# Lattice parameter c, density of states near the Fermi level, volume per atom and density across crystals of space group P-6m2 that contain sulfur

We calculate the lattice parameter c, density of states near the Fermi level, volume per atom and density of 6 crystals of space group P-6m2 that contain sulfur with r2SCAN, using GPAW, and collect the results in the table below.

```json
[
  {"crystal": "Na4SrCS", "c (Å)": 8.4469, "DOS within 0.2 eV of the Fermi level (states/eV per atom)": 0.196, "volume per atom (Å³)": 23.468, "density (g/cm³)": 2.26},
  {"crystal": "V2SiP2S2", "c (Å)": 10.5636, "DOS within 0.2 eV of the Fermi level (states/eV per atom)": 0.461, "volume per atom (Å³)": 16.459, "density (g/cm³)": 3.69},
  {"crystal": "V2SiAs2S2", "c (Å)": 10.6401, "DOS within 0.2 eV of the Fermi level (states/eV per atom)": 0.584, "volume per atom (Å³)": 17.797, "density (g/cm³)": 4.58},
  {"crystal": "SrCu4CS", "c (Å)": 6.6650, "DOS within 0.2 eV of the Fermi level (states/eV per atom)": 0.215, "volume per atom (Å³)": 17.398, "density (g/cm³)": 5.26},
  {"crystal": "Ba2Cu2CS", "c (Å)": 9.1513, "DOS within 0.2 eV of the Fermi level (states/eV per atom)": 0.228, "volume per atom (Å³)": 21.013, "density (g/cm³)": 5.87},
  {"crystal": "SrAg4CS", "c (Å)": 7.4832, "DOS within 0.2 eV of the Fermi level (states/eV per atom)": 0.219, "volume per atom (Å³)": 21.113, "density (g/cm³)": 6.33}
]
```

Of all crystals listed, V2SiAs2S2 shows the highest density of states near the Fermi level, at 0.584 states/eV per atom, while Na4SrCS shows the lowest, at 0.196 states/eV per atom. Crystals with a larger lattice parameter c tend to have a higher density of states near the Fermi level as well, although the trend is not strict. The tendency does not hold for Na4SrCS and SrCu4CS. With a lattice parameter c of 8.4469 Å, Na4SrCS exceeds SrCu4CS (6.6650 Å) in this respect, but its density of states near the Fermi level of 0.196 states/eV per atom is lower than that of SrCu4CS, which is 0.215 states/eV per atom. The mean density of states near the Fermi level is 0.210 states/eV per atom among the 3 crystals that contain strontium and 0.424 states/eV per atom among the others.